Crystals of space group P-6m2: minimum direct gap and density

The following 8 crystals of space group P-6m2 are listed with their minimum direct gap and density, as calculated in VASP with rev-vdW-DF2. Mean atomic mass is fixed by the formula and is not a calculated quantity.

<table>
<tr><th>crystal</th><th>mean atomic mass (u)</th><th>minimum direct gap (eV)</th><th>density (g/cm³)</th></tr>
<tr><td>AlB3PN3</td><td>17</td><td>0.4</td><td>2.1</td></tr>
<tr><td>CrWS4</td><td>61</td><td>0.5</td><td>5.9</td></tr>
<tr><td>W3MoS8</td><td>75</td><td>1.5</td><td>7.0</td></tr>
<tr><td>Ge3SnBr8</td><td>81</td><td>2.2</td><td>4.1</td></tr>
<tr><td>W2SeS3</td><td>90</td><td>1.1</td><td>8.1</td></tr>
<tr><td>CrWSe4</td><td>92</td><td>0.4</td><td>7.7</td></tr>
<tr><td>WMo3Se8</td><td>92</td><td>1.3</td><td>7.4</td></tr>
<tr><td>WTeSe</td><td>130</td><td>0.6</td><td>9.4</td></tr>
</table>

For these crystals, mean atomic mass and minimum direct gap are not related in any evident way.